The density of states near the Fermi level and density in the following table were computed in VASP with r2SCAN+rVV10, for 15 crystals that contain antimony.

| crystal | structure | DOS within 0.2 eV of the Fermi level (states/eV per atom) | density (g/cm³) |
|---|---|---|---|
| TaNb3Sb2As2 | Cm | 0.23 | 9.1 |
| PbSb | P6/mmm | 0.54 | 9.1 |
| TaGe2Sb | R3m | 0.52 | 9.0 |
| PdSb4 | Ccce | 0.59 | 7.9 |
| Zr2CuSb3 | P-4m2 | 0.49 | 7.7 |
| Zn3Sb | Cu3Au type | 0.31 | 7.3 |
| SnSb | P6/mmm | 0.48 | 7.2 |
| Ga2InSbN2 | Imm2 | 0.16 | 6.6 |
| InB2SbN2 | P3m1 | 0.12 | 6.6 |
| GaSbTe2Se | R3m | 0.11 | 6.2 |
| BSbAs2 | P-3m1 | 0.34 | 5.9 |
| GaBSbAs | R3m | 0.33 | 5.9 |
| Ga3InSb3As | P3m1 | 0.04 | 5.6 |
| InB2Sb3 | Fmm2 | 0.15 | 5.4 |
| Ga3SbAsP | P3m1 | 0.01 | 5.1 |

TaNb3Sb2As2 and TaGe2Sb are a useful pair here: almost the same density (9.1 g/cm³ versus 9.0 g/cm³), but a clearly different density of states near the Fermi level (0.23 states/eV per atom versus 0.52 states/eV per atom). As a rule, a higher density goes with a higher density of states near the Fermi level in this table, with some exceptions. This does not hold for TaNb3Sb2As2 and SnSb. Although TaNb3Sb2As2 has a higher density, 9.1 g/cm³ against 7.2 g/cm³, its density of states near the Fermi level of 0.23 states/eV per atom is lower than the 0.48 states/eV per atom of SnSb.